We calculated the distance to the site's neighbours, substitution energy and change in volume per atom of 7 point defects in crystals that contain ruthenium with PBEsol in Quantum ESPRESSO. The table collects the results.

```
crystal	crystal structure	defect	mean distance to neighbours (Å)	substitution energy (eV)	change in volume (%)
NbRu2Mo	P4/mmm	Zr-doped, cell of 32 atoms	2.876	-0.336	0.76
TaAlRu2	P4/mmm	Pt-doped, cell of 32 atoms	2.853	0.390	0.34
Al3Ru2	I4/mmm	Zn-doped, cell of 25 atoms	2.763	1.188	-0.18
RuSi	P2_13	Ga-doped, cell of 32 atoms	2.719	0.871	0.50
YRu2Si2	I4/mmm	Sb-doped, cell of 25 atoms	2.548	1.345	2.49
LaAl2Ru2B	P4/mmm	Pt-doped, cell of 24 atoms	2.130	-0.343	0.35
RuO2	rutile	N-doped, cell of 24 atoms	1.882	2.264	0.36
```

The change in volume per atom ranges from -0.18 % for Zn-doped Al3Ru2 to 2.49 % for Sb-doped YRu2Si2. The data show no clear connection between the change in volume per atom and the substitution energy. The mean change in volume per atom is 0.17 % for the 3 crystals that contain aluminium and 1.03 % for the others.

Energies are reported for neutral defects, taking the pure elements as the source and sink of atoms.